For 10 crystals that contain antimony, the mean nearest-neighbour distance and density of states near the Fermi level were calculated with LDA using SIESTA, and the results are collected in the table below. Unlike the other columns, the mean atomic mass requires no calculation, as it is fixed by the formula.

```json
[
  {"crystal": "Ge2Sb2O5 (P-3m1)", "mean nearest-neighbour distance (Å)": 2.28, "mean atomic mass (u)": 52.09, "DOS within 0.2 eV of the Fermi level (states/eV per atom)": 0.1},
  {"crystal": "Sb2PBrO (P4/nmm)", "mean nearest-neighbour distance (Å)": 2.58, "mean atomic mass (u)": 74.08, "DOS within 0.2 eV of the Fermi level (states/eV per atom)": 0.2},
  {"crystal": "In4Sb3N (P-4m2)", "mean nearest-neighbour distance (Å)": 2.59, "mean atomic mass (u)": 104.82, "DOS within 0.2 eV of the Fermi level (states/eV per atom)": 0.2},
  {"crystal": "In3SbTe6 (R3m)", "mean nearest-neighbour distance (Å)": 2.95, "mean atomic mass (u)": 123.18, "DOS within 0.2 eV of the Fermi level (states/eV per atom)": 0.3},
  {"crystal": "GeSb2Se4 (R-3m)", "mean nearest-neighbour distance (Å)": 2.78, "mean atomic mass (u)": 90.29, "DOS within 0.2 eV of the Fermi level (states/eV per atom)": 0.3},
  {"crystal": "Cu3SbSe4 (I-42m)", "mean nearest-neighbour distance (Å)": 2.41, "mean atomic mass (u)": 78.54, "DOS within 0.2 eV of the Fermi level (states/eV per atom)": 0.4},
  {"crystal": "Al2SbF (P-6m2)", "mean nearest-neighbour distance (Å)": 2.51, "mean atomic mass (u)": 48.68, "DOS within 0.2 eV of the Fermi level (states/eV per atom)": 0.4},
  {"crystal": "VSbTe4 (P-6m2)", "mean nearest-neighbour distance (Å)": 2.87, "mean atomic mass (u)": 113.85, "DOS within 0.2 eV of the Fermi level (states/eV per atom)": 0.6},
  {"crystal": "HfTiCuSb3 (Pmm2)", "mean nearest-neighbour distance (Å)": 2.79, "mean atomic mass (u)": 109.20, "DOS within 0.2 eV of the Fermi level (states/eV per atom)": 0.6},
  {"crystal": "Ti2CuSb3 (P-4m2)", "mean nearest-neighbour distance (Å)": 2.75, "mean atomic mass (u)": 87.43, "DOS within 0.2 eV of the Fermi level (states/eV per atom)": 0.8}
]
```

As a rule, though not in every case, the mean atomic mass is higher where the mean nearest-neighbour distance is larger. For Sb2PBrO and Cu3SbSe4 the pattern is reversed: Sb2PBrO has the larger mean nearest-neighbour distance (2.58 Å vs 2.41 Å) but the lower mean atomic mass (74.08 u vs 78.54 u). Although the mean nearest-neighbour distance of Sb2PBrO (2.58 Å) is close to that of In4Sb3N (2.59 Å), their mean atomic mass differs markedly: 74.08 u against 104.82 u.